### A table of crystals that contain tin with their maximum zone-centre phonon frequency without LO shift, volume per atom and minimum optical phonon frequency

Calculations with PBEsol in the unnamed code give the maximum zone-centre phonon frequency without LO shift, volume per atom and minimum optical phonon frequency for the 13 crystals that contain tin in the table below. Note the difference in origin: the mean atomic mass follows from the formula, while the other values were calculated.

| crystal | max. phonon at Γ, no LO shift (cm⁻¹) | volume per atom (Å³) | mean atomic mass (u) | min. optical phonon at Γ (cm⁻¹) |
|---|---|---|---|---|
| SnPb3Te4 (C2/m) | 108.79 | 32.85 | 156.34 | 38.32 |
| AuSnAs (C2) | 235.07 | 24.18 | 130.20 | 40.05 |
| GeSn (I-4m2) | 157.40 | 22.60 | 95.67 | 59.57 |
| ZnAg2SnS4 (Pmn2_1) | 344.02 | 22.24 | 66.01 | 30.97 |
| Cu2ZnSnS4 (I-4) | 338.82 | 19.41 | 54.93 | 77.01 |
| Co2Sn3Pb (Fmm2) | 212.27 | 18.34 | 113.53 | 91.49 |
| Ag3Sn (Pmmn) | 162.04 | 18.16 | 110.58 | 65.78 |
| SnPb2C3 (Imm2) | 602.82 | 17.47 | 94.86 | 80.12 |
| NiPd2Sn (Heusler) | 193.56 | 14.79 | 97.56 | 133.54 |
| Sn3PbO8 (Cmmm) | 707.20 | 12.64 | 57.61 | 81.92 |
| HfSnO4 (P2_1/c) | 758.54 | 12.36 | 60.20 | 83.53 |
| HfSnO4 (P-4m2) | 679.04 | 11.25 | 60.20 | 28.27 |
| SiSn3O8 (Cmmm) | 780.96 | 10.99 | 42.68 | 119.29 |

On the whole, the maximum zone-centre phonon frequency without LO shift is lower where the volume per atom is larger, although this is a tendency and not a strict rule. ZnAg2SnS4 and NiPd2Sn go against this. Although ZnAg2SnS4 has the larger volume per atom of the two (22.24 Å³ and 14.79 Å³), its maximum zone-centre phonon frequency without LO shift of 344.02 cm⁻¹ is higher than the 193.56 cm⁻¹ of NiPd2Sn. The same kind of exception appears with AuSnAs and Ag3Sn. Here AuSnAs is the one with the larger volume per atom, 24.18 Å³ as opposed to 18.16 Å³, yet the maximum zone-centre phonon frequency without LO shift of AuSnAs, 235.07 cm⁻¹, is higher than the 162.04 cm⁻¹ found for Ag3Sn.